# Computed elastic constant C13, mean nearest-neighbour distance and estimated Vickers hardness across crystals that contain silicon

Here are 7 crystals that contain silicon with their elastic constant C13, mean nearest-neighbour distance and estimated Vickers hardness, all calculated with LDA in GPAW.

| crystal | C13 (GPa) | mean nearest-neighbour distance (Å) | estimated Vickers hardness (GPa) |
|---|---|---|---|
| Si3C (R-3m) | 64.0 | 1.8952 | 5.4 |
| SiC (wurtzite) | 61.2 | 1.8752 | 28.6 |
| SiGe3 (P-4m2) | 52.7 | 2.4033 | 8.3 |
| Si3Ge (R-3m) | 42.9 | 2.3550 | 9.1 |
| Si5Sn (P3m1) | 41.6 | 2.3698 | 6.9 |
| Si3Sn (R-3m) | 39.6 | 2.4176 | 7.1 |
| SiSn (wurtzite) | 28.2 | 2.5684 | 6.1 |

The elastic constant C13 ranges from 28.2 GPa for SiSn up to 64.0 GPa for Si3C. I see a tendency for the mean nearest-neighbour distance to be smaller in crystals whose elastic constant C13 is higher. Compare Si3C with SiC. The elastic constant C13 is 64.0 GPa for Si3C and 61.2 GPa for SiC. The mean nearest-neighbour distance is 1.8952 Å and 1.8752 Å. So Si3C has the higher elastic constant C13 and yet the larger mean nearest-neighbour distance. Averaged over the crystals that contain tin, 3 in all, the elastic constant C13 is 36.5 GPa. For the rest it is 55.2 GPa.